# Table of maximum shift of a host atom, outward shift of the neighbours and defect formation energy for point defects in crystals that contain aluminium

The table lists the maximum shift of a host atom, outward shift of the neighbours and defect formation energy of 6 point defects in crystals that contain aluminium, calculated with PBEsol in VASP.

```json
[
  {"crystal": "AlIn6As5P2", "crystal structure": "Cm", "defect": "In vacancy (site 6 of 6), cell of 27 atoms", "max. shift of a host atom (Å)": 0.490, "mean outward shift of neighbours (Å)": -0.388, "defect formation energy (eV)": 3.3},
  {"crystal": "Al2In3As4P", "crystal structure": "R3m", "defect": "P-on-As antisite (next to 4 In), cell of 30 atoms", "max. shift of a host atom (Å)": 0.069, "mean outward shift of neighbours (Å)": -0.063, "defect formation energy (eV)": -0.1},
  {"crystal": "AlGaIn2O6", "crystal structure": "R3", "defect": "O vacancy (site 1 of 2), cell of 39 atoms", "max. shift of a host atom (Å)": 0.394, "mean outward shift of neighbours (Å)": -0.032, "defect formation energy (eV)": 4.6},
  {"crystal": "Al2Ru", "crystal structure": "Fddd", "defect": "Al-on-Ru antisite, cell of 24 atoms", "max. shift of a host atom (Å)": 0.056, "mean outward shift of neighbours (Å)": 0.043, "defect formation energy (eV)": 4.9},
  {"crystal": "YAl4GaN6", "crystal structure": "Cm", "defect": "Ga-on-Al antisite (site 4 of 4), cell of 36 atoms", "max. shift of a host atom (Å)": 0.061, "mean outward shift of neighbours (Å)": 0.045, "defect formation energy (eV)": 1.8},
  {"crystal": "AlGa2InO6", "crystal structure": "R3", "defect": "Ga-on-Al antisite, cell of 40 atoms", "max. shift of a host atom (Å)": 0.066, "mean outward shift of neighbours (Å)": 0.053, "defect formation energy (eV)": 2.9}
]
```

The In vacancy in AlIn6As5P2 has the largest maximum shift of a host atom in the table, at 0.490 Å, and the Al-on-Ru antisite in Al2Ru the smallest, at 0.056 Å. A larger maximum shift of a host atom usually goes with a smaller outward shift of the neighbours in this set. One exception is the Ga-on-Al antisite in AlGa2InO6 compared with the Al-on-Ru antisite in Al2Ru. Its maximum shift of a host atom is larger (0.066 Å against 0.056 Å), while its outward shift of the neighbours is larger (0.053 Å against 0.043 Å). The energies listed are for neutral defects, with the pure elements as the source and sink of atoms.